### Point defects in crystals that contain lanthanum: change in volume per atom, distance to the site's neighbours and substitution energy

The table lists the change in volume per atom, distance to the site's neighbours and substitution energy of 6 point defects in crystals that contain lanthanum, calculated with r2SCAN in the unnamed plane-wave code.

| crystal | crystal structure | defect | change in volume (%) | mean distance to neighbours (Å) | substitution energy (eV) |
|---|---|---|---|---|---|
| La2O3 | P-3m1 | V-doped, cell of 45 atoms | -0.72 | 2.5495 | 3.6 |
| La2ScInO6 | P2_1/c | Pb-doped, cell of 40 atoms | 1.98 | 2.2863 | 3.3 |
| LaBr3 | P6_3/m | Se-doped, cell of 24 atoms | 0.40 | 3.4691 | 2.3 |
| La3Pd4 | R-3 | Ba-doped, cell of 28 atoms | 1.20 | 3.3238 | 0.9 |
| LaAlO3 | R-3c | Er-doped, cell of 40 atoms | -0.87 | 2.6380 | 0.2 |
| ThLaPt4Si4 | Cmmm | Ga-doped, cell of 30 atoms | 1.17 | 2.6492 | 0.1 |

At 1.98 %, the change in volume per atom of Pb-doped La2ScInO6 is the largest in the table. The smallest is that of Er-doped LaAlO3, at -0.87 %. The substitution energy and the change in volume per atom show no clear relation in this table.